Table of band gaps for crystals of space group R3m that contain oxygen

The band gaps in the following table are calculated values. They were obtained with HSEsol in the unnamed code for 11 crystals of space group R3m that contain oxygen. For the structure relaxation, PBE was used, which is not the method behind the values shown here. You do not need a calculation for the mean atomic mass: it is determined by the formula alone.

| crystal | band gap (eV) | mean atomic mass (u) |
|---|---|---|
| In4CdAs4O | 0.00 | 88.7 |
| InCuO2 | 0.00 | 52.6 |
| GaInCdO4 | 1.98 | 51.6 |
| BaTiO3 | 4.04 | 46.6 |
| InGaZnO4 | 2.69 | 44.8 |
| LiAgO | 0.00 | 43.6 |
| GaCuO2 | 0.00 | 41.3 |
| MgGaInO4 | 3.37 | 39.0 |
| ZnAlInO4 | 3.36 | 38.7 |
| AlInO3 | 3.55 | 38.0 |
| AlCuO2 | 0.00 | 30.6 |

The band gap and the mean atomic mass vary here without any evident relation to each other. On average, the band gap is 0.00 eV for the 3 crystals that contain copper. For the remaining crystals it is 2.37 eV.